A table of work function and maximum atomic spin moment for films that contain cadmium

For 6 films that contain cadmium, the work function and maximum atomic spin moment were calculated with PBEsol. The calculations were done in Quantum ESPRESSO. The table shows the results.

```json
[
  {"crystal": "Na2CdFeAs2(001)", "crystal structure": "P-4m2", "film": "14.4 Å", "work function (eV)": 2.33, "max. spin moment of an atom (μB)": 3.0},
  {"crystal": "MgMn2CdGe2(001)", "crystal structure": "–", "film": "13 Å, Cd at the surface", "work function (eV)": 4.15, "max. spin moment of an atom (μB)": 2.1},
  {"crystal": "MnCdSeS(11-20)", "crystal structure": "R3m", "film": "5.7 Å", "work function (eV)": 4.47, "max. spin moment of an atom (μB)": 4.0},
  {"crystal": "CdCoIrSi(110)", "crystal structure": "P4mm", "film": "8.0 Å", "work function (eV)": 4.77, "max. spin moment of an atom (μB)": 0.7},
  {"crystal": "CdCoTe2(11-20)", "crystal structure": "R3m", "film": "6.4 Å", "work function (eV)": 4.95, "max. spin moment of an atom (μB)": 2.0},
  {"crystal": "Cd3Cu2O5(110)", "crystal structure": "–", "film": "9 Å, Cu at the surface", "work function (eV)": 5.65, "max. spin moment of an atom (μB)": 0.1}
]
```

The work function and the maximum atomic spin moment seem to move in opposite directions. There may be exceptions to this. The trend does not hold for MnCdSeS(11-20) and Na2CdFeAs2(001). MnCdSeS(11-20) has a work function of 4.47 eV, while Na2CdFeAs2(001) has 2.33 eV. However, MnCdSeS(11-20) has a maximum atomic spin moment of 4.0 μB, which is larger than the 3.0 μB of Na2CdFeAs2(001). Cd3Cu2O5(110) has a work function of 5.65 eV. This is the largest work function in the table. Na2CdFeAs2(001) has the smallest work function, at 2.33 eV.